# On the mean nearest-neighbour distance and surface energy of films with (11-20) faces

For 10 films with (11-20) faces, the mean nearest-neighbour distance and surface energy were calculated with PET-OMAD-S using UPET 0.3.1, and the results are given in the following table.

| crystal | crystal structure | film | mean nearest-neighbour distance (Å) | surface energy (J/m²) |
|---|---|---|---|---|
| IrRu(11-20) | WC type | 6.8 Å | 2.577 | 3.5 |
| YScInN3(11-20) | P3m1 | 10.1 Å | 2.174 | 2.0 |
| Ti(11-20) | hcp | 7.3 Å | 2.747 | 2.0 |
| AlB3N4(11-20) | P3m1 | 4.1 Å | 1.524 | 1.6 |
| GaAlP2(11-20) | R3m | 7.8 Å | 2.331 | 0.9 |
| Ga2SbAs(11-20) | R3m | 4.2 Å | 2.464 | 0.5 |
| CsCd4P3(11-20) | R-3m | 8.7 Å | 2.675 | 0.4 |
| Zn4HgTe5(11-20) | R3m | 4.4 Å | 2.584 | 0.2 |
| Sn2SeS(11-20) | R-3m | 4.1 Å | 2.653 | 0.2 |
| ZnHgSeS(11-20) | R3m | 4.0 Å | 2.348 | 0.2 |

The surface energy and the mean nearest-neighbour distance did not appear to be related in any clear way for these crystals.